### Crystals that contain antimony: calculated mean nearest-neighbour distance and band gap

Using r2SCAN+D3(BJ) as implemented in VASP, we computed the mean nearest-neighbour distance and band gap of 17 crystals that contain antimony. The table below summarizes these values.

| crystal | structure | mean nearest-neighbour distance (Å) | band gap (eV) |
|---|---|---|---|
| CaSb2O6 | P-31m | 2.035 | 3.62 |
| Rb3Au3Sb2 | R-3m | 3.049 | 1.33 |
| Al4Sb2AsP | P-42m | 2.479 | 0.98 |
| InAlSb2 | R3m | 2.702 | 0.95 |
| Sb2S3 | P-3m1 | 2.699 | 0.62 |
| Bi2Sb2Se3S3 | Cm | 2.804 | 0.44 |
| BiSb3Te4Se2 | Cm | 2.975 | 0.25 |
| NbGe2Sb | P3m1 | 2.659 | 0.00 |
| Mg2SbTe2 | P6_3/mmc | 2.865 | 0.00 |
| PbSb | P4/mmm | 3.104 | 0.00 |
| Ga2In2Sb3As | Pm | 2.598 | 0.00 |
| LiAg2Sb | Heusler | 2.882 | 0.00 |
| B6SbN7 | Fmm2 | 1.484 | 0.00 |
| TaSbC2 | P6_3mc | 2.096 | 0.00 |
| In6SbAs5 | P3m1 | 2.645 | 0.00 |
| B5Sb3N8 | P3m1 | 1.776 | 0.00 |
| BSbP2 | P3m1 | 2.148 | 0.00 |

No clear connection between the band gap and the mean nearest-neighbour distance emerges from these values. The mean nearest-neighbour distance ranges from 1.484 Å for B6SbN7 up to 3.104 Å for PbSb.